**Calculated work function, mean nearest-neighbour distance and electron affinity of sheets that contain titanium**

For 10 sheets that contain titanium, the table gives work function, mean nearest-neighbour distance and electron affinity as calculated with PBE in VASP 6.6.1.

| crystal | work function (eV) | mean nearest-neighbour distance (Å) | electron affinity (eV) |
|---|---|---|---|
| TiSnS4 | 6.3 | 2.48 | 6.330 |
| Ti2SeS3 | 5.6 | 2.43 | 5.827 |
| ZrTiSe2S2 | 5.6 | 2.52 | 5.447 |
| HfTiSe2S2 | 5.5 | 2.51 | 5.388 |
| TiSeS | 5.5 | 2.46 | 5.673 |
| Ti2Se3S | 5.4 | 2.49 | 5.657 |
| TiSe2 | 5.3 | 2.56 | 5.572 |
| ZrTiSe4 | 5.3 | 2.61 | 5.376 |
| ZrHfTiSe6 | 5.3 | 2.62 | 5.279 |
| TiCl3 | 5.2 | 2.43 | 5.141 |

At the top of the range, TiSnS4 reaches an electron affinity of 6.330 eV. At the bottom stands TiCl3 with 5.141 eV. The electron affinity and the work function tend to rise together: a crystal whose electron affinity is larger usually has a larger work function. TiSeS runs against this: its electron affinity is larger than that of ZrTiSe2S2 (5.673 eV against 5.447 eV), yet its work function, 5.5 eV, is smaller than the 5.6 eV of ZrTiSe2S2. TiSe2 and HfTiSe2S2 also go against the tendency. The electron affinity of TiSe2 is larger, 5.572 eV compared with 5.388 eV, but the work function of TiSe2 is smaller, 5.3 eV compared with 5.5 eV. The 6 crystals that contain sulfur have a mean electron affinity of 5.720 eV, the others one of 5.342 eV.